Listed in the table are the formation energy and density of 10 crystals of space group P-4, computed with PBE using the Quantum ESPRESSO code.

| crystal | formation energy (eV/atom) | density (g/cm³) |
|---|---|---|
| Pd8PI | -0.1654 | 10.09 |
| Ga3In5N8 | -0.0874 | 6.51 |
| In2CuAgSe2S2 | -0.4401 | 5.14 |
| LiI3O8 | -0.5653 | 4.58 |
| NaLiI6O16 | -0.5653 | 4.42 |
| NaI3O8 | -0.5699 | 4.29 |
| HfSi3O8 | -2.8683 | 2.89 |
| Si3SnO8 | -2.3670 | 2.74 |
| Si3GeO8 | -2.4712 | 2.53 |
| TiSi3O8 | -2.8178 | 2.05 |

Pd8PI stands out with the highest density in the table (10.09 g/cm³), while the lowest density belongs to TiSi3O8 (2.05 g/cm³). As a rule, though not without exceptions, the crystals whose density is higher also have a higher formation energy. Not every pair follows this pattern. Compare HfSi3O8 and Si3GeO8: HfSi3O8 has the higher density, 2.89 g/cm³ to 2.53 g/cm³, and still its formation energy, -2.8683 eV/atom, is lower than the -2.4712 eV/atom of Si3GeO8.